**Computed quasiparticle mass enhancement and maximum lasting d-shell moment in crystals that contain ruthenium**

In this table you will find 12 crystals that contain ruthenium. I computed their quasiparticle mass enhancement and maximum lasting d-shell moment with PBEsol+DMFT, running w2dynamics 1.1.5 on the bands of Quantum ESPRESSO 7.5. I should add that the structures themselves were relaxed earlier with r2SCAN, not with the method used for these values. The calculations assume a paramagnet at 600 K.

| crystal | structure | mass enhancement | max. lasting moment of a d shell (μB) |
|---|---|---|---|
| IrRu | WC type | 1.114 | 0.109 |
| Co6NiRu | Pmm2 | 2.064 | 0.803 |
| Ru4W | I4/m | 1.172 | 0.113 |
| V2Ir3Ru3 | R-3m | 1.159 | 0.130 |
| TaRu | Cmmm | 1.067 | 0.069 |
| Al3NiIrRu | P3m1 | 1.151 | 0.087 |
| PtRu | CsCl type | 1.317 | 0.397 |
| PtRu3 | Cu3Au type | 1.218 | 0.145 |
| TiRuO4 | P2_1/c | 2.455 | 1.198 |
| K2ZrRuO6 | Fm-3m | 1.909 | 1.090 |
| Al4Co2RhRu | I4/mmm | 1.292 | 0.138 |
| Al3Ru2 | P-3m1 | 1.126 | 0.066 |

Of the crystals in the table, TiRuO4 has the largest quasiparticle mass enhancement (2.455) and TaRu the smallest (1.067). Broadly, I see quasiparticle mass enhancement and maximum lasting d-shell moment rising and falling together here, in the sense that a larger quasiparticle mass enhancement tends to come with a larger maximum lasting d-shell moment. Not every pair fits. For Co6NiRu and K2ZrRuO6 the quasiparticle mass enhancement is 2.064 and 1.909, the maximum lasting d-shell moment 0.803 μB and 1.090 μB, so Co6NiRu has the smaller maximum lasting d-shell moment in spite of its larger quasiparticle mass enhancement.